## Summary of gap between filled and empty levels and maximum atomic spin moment for point defects in crystals that contain lithium

The table below gives the calculated gap between filled and empty levels and maximum atomic spin moment of 9 point defects in crystals that contain lithium, obtained with HSE06 in VASP. All structures were relaxed with r2SCAN before these calculations.

\begin{tabular}{lrrrr}
\hline
crystal & crystal structure & defect & gap between filled and empty levels (eV) & max. spin moment of an atom (μB) \\
\hline
LiNbO3 & R3c & 12.5\% K & 0.0 & 0.764 \\
LiRuBi2O6 & P2\_1/c & Li vacancy, cell of 39 atoms & 0.0 & 2.037 \\
LiCrO2 & R-3m & P-doped, cell of 28 atoms & 0.0 & 2.884 \\
Li2Se & antifluorite & As-doped, cell of 48 atoms & 0.0 & 0.301 \\
LiO & P6\_3/mmc & Fe-doped, cell of 72 atoms & 0.5 & 0.637 \\
CaLi2SiO4 & I-42m & Ca vacancy, cell of 31 atoms & 0.8 & 0.372 \\
Li3BiO4 & P2/c & 6.25\% F & 0.9 & 0.254 \\
Li6PBrO5 & F-43m & P vacancy, cell of 51 atoms & 1.2 & 1.050 \\
LiLa2FeO6 & R-3 & Hf-doped, cell of 40 atoms & 2.1 & 2.808 \\
\hline
\end{tabular}

We see no obvious link between maximum atomic spin moment and gap between filled and empty levels in this set.